The minimum direct gap, surface energy, ionisation energy and electron affinity were calculated for 6 films that contain selenium. The method is PBE+D3. The program is SIESTA.

```
crystal            crystal structure   film  minimum direct gap (eV)  surface energy (J/m²)  ionisation energy (eV)  electron affinity (eV)
CdHgSeS(11-20)                   R3m  6.4 Å                    1.317                    0.5                     5.6                     4.3
MgZnSe2(11-20)                   R3m  8.3 Å                    2.452                    0.6                     5.9                     3.5
Cd4SeS3(010)                      Cm  8.5 Å                    1.956                    0.5                     6.0                     4.0
ZnSe(110)                zinc blende  4.0 Å                    2.654                    0.5                     5.9                     3.2
ZnCdTeSe(11-20)                  R3m  8.6 Å                    1.637                    0.4                     5.5                     3.9
MgZn3CdSe5(11-20)                R3m  4.1 Å                    2.696                    0.5                     5.9                     3.2
```

Crystals with a larger electron affinity mostly have a smaller minimum direct gap. The tendency does not hold for Cd4SeS3(010) and ZnCdTeSe(11-20). The electron affinity of Cd4SeS3(010) is larger (4.0 eV, against 3.9 eV for ZnCdTeSe(11-20)). Its minimum direct gap is larger (1.956 eV, against 1.637 eV). The largest value of the minimum direct gap is 2.696 eV, for MgZn3CdSe5(11-20). The smallest is 1.317 eV, for CdHgSeS(11-20).